The table below has 13 crystals of three elements in it. The columns are elastic constant C11, volume per atom and density of states near the Fermi level. None of it is measured. It all comes from r2SCAN runs in VASP.

| crystal | structure | C11 (GPa) | volume per atom (Å³) | DOS within 0.2 eV of the Fermi level (states/eV per atom) |
|---|---|---|---|---|
| SrSi2Ge2 | P-3m1 | 92.56 | 22.919 | 0.22 |
| ZrGaCo2 | Heusler | 262.39 | 13.677 | 0.35 |
| Hf4C3N | Pm-3m | 561.90 | 12.189 | 0.15 |
| TlBiO3 | cubic perovskite | 233.42 | 15.455 | 0.40 |
| Mg3CuO4 | Pm-3m | 307.87 | 9.211 | 0.17 |
| ZrHf3N4 | Pm-3m | 618.56 | 11.625 | 0.30 |
| RbBiO3 | cubic perovskite | 254.82 | 15.540 | 0.37 |
| CuPtSb | half-Heusler | 138.41 | 18.851 | 0.44 |
| Zr2CO | P4/mmm | 397.98 | 12.502 | 0.36 |
| HfWSi | P3m1 | 207.28 | 17.753 | 0.43 |
| NiPt2Sn | P4/mmm | 294.70 | 15.202 | 0.40 |
| Ti4C3N | Pm-3m | 559.77 | 9.977 | 0.21 |
| Hf3MoC4 | Pm-3m | 556.81 | 11.831 | 0.33 |

For the elastic constant C11, the two ends are ZrHf3N4 at 618.56 GPa and SrSi2Ge2 at 92.56 GPa. The volume per atom and the elastic constant C11 mostly pull in opposite directions. The crystals with the larger volume per atom tend to have the lower elastic constant C11.

Here's an exception. The volume per atom of Hf4C3N, 12.189 Å³, is larger than the 9.211 Å³ of Mg3CuO4. Even so, the elastic constant C11 of Hf4C3N is higher: 561.90 GPa, where Mg3CuO4 has 307.87 GPa. Average the elastic constant C11 over the 3 crystals that contain nitrogen. You get 580.08 GPa. Over the rest, 274.62 GPa.